## Crystals of three elements: formation energy, net spin moment per atom and mean nearest-neighbour distance

The formation energy, net spin moment per atom and mean nearest-neighbour distance shown here were obtained from PBE calculations in VASP for 10 crystals of three elements. No calculation was needed for the mean atomic mass, as it was obtained from the formula of each crystal.

```
crystal          structure  formation energy (eV/atom)  net moment per atom (μB)  mean nearest-neighbour distance (Å)  mean atomic mass (u)
MnRuSn4               I422                     -0.0843                      0.49                                 2.81                105.14
Ta2CoW             Heusler                     -0.0741                      0.26                                 2.74                151.17
Hf3Fe8W               P3m1                     -0.2160                      0.96                                 2.55                 97.17
CrNiTe2                R3m                      0.0545                      0.71                                 2.54                 91.47
FeCoPd2                 Cm                     -0.0129                      1.37                                 2.51                 81.90
Mn2FeNi9            P4/mmm                     -0.1141                      1.25                                 2.51                 57.83
FeWB                  Fmmm                     -0.1434                      0.00                                 2.29                 83.50
Sr2RhO4             I4/mmm                     -1.9839                      0.16                                 2.13                 48.88
CrCdO2                Cmmm                     -1.1057                      0.07                                 2.09                 49.10
LaCoO3    cubic perovskite                     -2.2185                      0.30                                 2.08                 49.17
```

I found that a higher mean atomic mass usually went together with a larger mean nearest-neighbour distance. The trend was broken by LaCoO3 and Sr2RhO4: although the mean atomic mass of LaCoO3 (49.17 u) was higher than that of Sr2RhO4 (48.88 u), its mean nearest-neighbour distance (2.08 Å) was smaller than that of Sr2RhO4 (2.13 Å). At the top end, the mean nearest-neighbour distance of MnRuSn4 was 2.81 Å. At the bottom end was LaCoO3, with a mean nearest-neighbour distance of 2.08 Å.